Results for films that contain oxygen: electron affinity and band gap

For 7 films that contain oxygen, the table lists electron affinity and band gap. These are calculated values, obtained with vdW-DF in SIESTA. The crystal structures themselves come from an earlier relaxation with r2SCAN.

| crystal | crystal structure | film | electron affinity (eV) | band gap (eV) |
|---|---|---|---|---|
| GeSnO4(010) | Cmmm | 13.3 Å | 6.446 | 1.03 |
| GeO2(001) | P4_12_12 | 10.8 Å | 5.724 | 2.31 |
| NbVO4(100) | P-42_1m | 7.0 Å | 4.944 | 0.24 |
| Ta2O5(010) | Cmmm | 19.5 Å | 4.611 | 0.96 |
| ScInO3(11-20) | R3c | 8.1 Å | 4.469 | 2.09 |
| Cu2O(311) | Pn-3m | 6.4 Å | 4.118 | 0.66 |
| YAsO4(001) | I4_1/a | 5.6 Å | 3.338 | 3.90 |

As far as this table goes, knowing the band gap of a crystal tells you little about its electron affinity. GeSnO4(010) has the largest electron affinity in the table, at 6.446 eV, and YAsO4(001) the smallest, at 3.338 eV.